For 13 crystals that contain zirconium, we calculate the density and volume per atom with PBE, running the calculations in the unnamed code, and collect the results in the table below. One column, the mean atomic mass, stands apart: the formula determines it, not the calculations.

```json
[
  {"crystal": "Na2Zr (antifluorite)", "mean atomic mass (u)": 46, "density (g/cm³)": 2.11, "volume per atom (Å³)": 35.94},
  {"crystal": "Zr2TiS4 (P6/mmm)", "mean atomic mass (u)": 51, "density (g/cm³)": 3.84, "volume per atom (Å³)": 22.13},
  {"crystal": "ZrH5 (R-3m)", "mean atomic mass (u)": 16, "density (g/cm³)": 4.22, "volume per atom (Å³)": 6.32},
  {"crystal": "Zr2Cl (R-3m)", "mean atomic mass (u)": 73, "density (g/cm³)": 4.93, "volume per atom (Å³)": 24.46},
  {"crystal": "Zr2Si3 (R-3m)", "mean atomic mass (u)": 53, "density (g/cm³)": 4.94, "volume per atom (Å³)": 17.93},
  {"crystal": "Zr3SeS2 (Cmmm)", "mean atomic mass (u)": 69, "density (g/cm³)": 5.08, "volume per atom (Å³)": 22.69},
  {"crystal": "YZr2 (P4_2/nmc)", "mean atomic mass (u)": 90, "density (g/cm³)": 5.21, "volume per atom (Å³)": 28.81},
  {"crystal": "ZrTi3N4 (P4/mmm)", "mean atomic mass (u)": 36, "density (g/cm³)": 5.84, "volume per atom (Å³)": 10.34},
  {"crystal": "ZrV3 (P6_3/mmc)", "mean atomic mass (u)": 61, "density (g/cm³)": 5.88, "volume per atom (Å³)": 17.23},
  {"crystal": "Zr2Br (antifluorite)", "mean atomic mass (u)": 87, "density (g/cm³)": 6.36, "volume per atom (Å³)": 22.84},
  {"crystal": "Zr3AlN4 (I4/mmm)", "mean atomic mass (u)": 45, "density (g/cm³)": 6.46, "volume per atom (Å³)": 11.46},
  {"crystal": "Zr3RhMo (Pm-3m)", "mean atomic mass (u)": 95, "density (g/cm³)": 6.54, "volume per atom (Å³)": 24.00},
  {"crystal": "ZrSnI (P4/nmm)", "mean atomic mass (u)": 112, "density (g/cm³)": 6.66, "volume per atom (Å³)": 28.02}
]
```

The volume per atom ranges from 6.32 Å³ for ZrH5 up to 35.94 Å³ for Na2Zr. Crystals with a higher mean atomic mass mostly have a larger volume per atom as well. The trend does not hold for Zr2Br and Na2Zr. The mean atomic mass of Zr2Br (87 u) exceeds that of Na2Zr (46 u), while the volume per atom of Zr2Br (22.84 Å³) is smaller than the 35.94 Å³ of Na2Zr. With PBE, volumes are usually slightly too large and densities therefore slightly too low.